### Crystals with the rock-salt structure, band gap, Debye temperature and elastic constant C44

Below are band gap, Debye temperature and elastic constant C44 for 6 crystals with the rock-salt structure. The values were computed with PBEsol+D3(BJ), using SIESTA 5.4.2.

| crystal | band gap (eV) | elastic Debye temperature (K) | C44 (GPa) |
|---|---|---|---|
| NaBr | 4.4 | 235.44 | 9.65 |
| NaCl | 5.3 | 333.37 | 12.30 |
| MgSe | 1.9 | 417.39 | 44.25 |
| MgS | 2.7 | 604.10 | 54.51 |
| SrO | 3.1 | 463.25 | 57.51 |
| MgO | 4.7 | 981.53 | 154.88 |

- Elastic constant C44 ranges from 9.65 GPa for NaBr to 154.88 GPa for MgO.
- The table shows a tendency toward a higher Debye temperature in crystals with a higher elastic constant C44.
- Compare SrO and MgS: elastic constant C44 57.51 GPa against 54.51 GPa, Debye temperature 463.25 K against 604.10 K. Here the higher elastic constant C44 comes with a Debye temperature that is lower.
- Crystals that contain magnesium (3 of them) average 84.55 GPa in elastic constant C44. The remaining crystals average 26.49 GPa.